## Crystals that contain oxygen: minimum optical phonon frequency, elastic constant C33 and volume per atom

The table below lists the minimum optical phonon frequency, elastic constant C33 and volume per atom of 13 crystals that contain oxygen, calculated with MACE-MPA-0 in MACE.

| crystal | structure | min. optical phonon at Γ (cm⁻¹) | C33 (GPa) | volume per atom (Å³) |
|---|---|---|---|---|
| ZrHfSnO6 | P3m1 | 96 | 289.05 | 11.157 |
| Ca2TaFeO6 | P4/mmm | −63 | 270.82 | 12.597 |
| Sr2ZrTiO6 | P4/mmm | −263 | 304.45 | 13.493 |
| Na2TaBiO6 | P4/mmm | −123 | 336.69 | 13.655 |
| HgPb2B2O6 | R-3m | −76 | 106.38 | 14.051 |
| RbHf2AlO6 | P4/mmm | 72 | 334.93 | 14.611 |
| LaLuSc2O6 | R3 | 77 | 162.69 | 14.617 |
| Ti2SnPb3O9 | P4mm | 26 | 54.45 | 14.641 |
| PrTiSO2 | P4/mmm | −185 | 204.96 | 15.106 |
| BaSrVSnO6 | P3m1 | −123 | 222.52 | 15.621 |
| Pt3PO4F3 | R3 | 46 | 83.44 | 17.321 |
| BaMgSO | R3m | 65 | 107.22 | 20.338 |
| CaHgSeO | P3m1 | 55 | 69.40 | 24.379 |

The elastic constant C33 ranges from 54.45 GPa for Ti2SnPb3O9 to 336.69 GPa for Na2TaBiO6. On the whole, the volume per atom is smaller where the elastic constant C33 is higher, though the tendency is not strict. Comparing BaSrVSnO6 with HgPb2B2O6 gives a counterexample. The elastic constant C33 is higher for BaSrVSnO6 (222.52 GPa against 106.38 GPa), while the volume per atom is larger (15.621 Å³ against 14.051 Å³). Another exception concerns BaMgSO and Ti2SnPb3O9. Of the two, BaMgSO has the higher elastic constant C33, 107.22 GPa as opposed to 54.45 GPa. Its volume per atom, however, is larger than that of Ti2SnPb3O9, at 20.338 Å³ against 14.641 Å³. For HgPb2B2O6 and BaMgSO the elastic constant C33 is 106.38 GPa and 107.22 GPa, nearly equal, whereas the volume per atom is clearly different, 14.051 Å³ and 20.338 Å³. Any negative frequency in the phonon table corresponds to an imaginary frequency and signals that the structure, as currently arranged, is not stable.